**Calculated elastic constant C33 and transverse speed of sound for crystals that contain lanthanum**

We have now calculated the elastic constant C33 and transverse speed of sound for 11 crystals that contain lanthanum, using SevenNet-0 in SevenNet 0.13.0, and the results are collected in the table.

| crystal | structure | C33 (GPa) | transverse speed of sound (km/s) |
|---|---|---|---|
| LaYAl2O6 | P4/mmm | 328.73 | 4.29 |
| KLaZr2O6 | P4/mmm | 316.14 | 3.87 |
| LaSc2BiO6 | P-3m1 | 193.28 | 2.98 |
| LaSc2TiO6 | P-3m1 | 149.05 | 2.85 |
| La2ScAlO6 | R-3 | 258.26 | 2.76 |
| LaLuRh6B4 | P6/mmm | 259.78 | 2.56 |
| La2SnPbO6 | R-3 | 96.98 | 2.25 |
| LaSmCl6 | P-6 | 66.39 | 2.06 |
| La2LuY3O9 | P3m1 | 153.88 | 2.00 |
| LaLuPCl | R3m | 73.32 | 1.87 |
| La3Au4 | R-3 | 80.13 | 1.17 |

On the whole, the elastic constant C33 follows the transverse speed of sound upward, although some crystals may not fit the trend. Compare LaSc2BiO6 with LaLuRh6B4. The transverse speed of sound is higher for LaSc2BiO6 (2.98 km/s against 2.56 km/s), but the elastic constant C33 of LaSc2BiO6 is lower (193.28 GPa against 259.78 GPa). LaYAl2O6 comes out on top for elastic constant C33 with 328.73 GPa, while LaSmCl6 sits at the bottom with 66.39 GPa.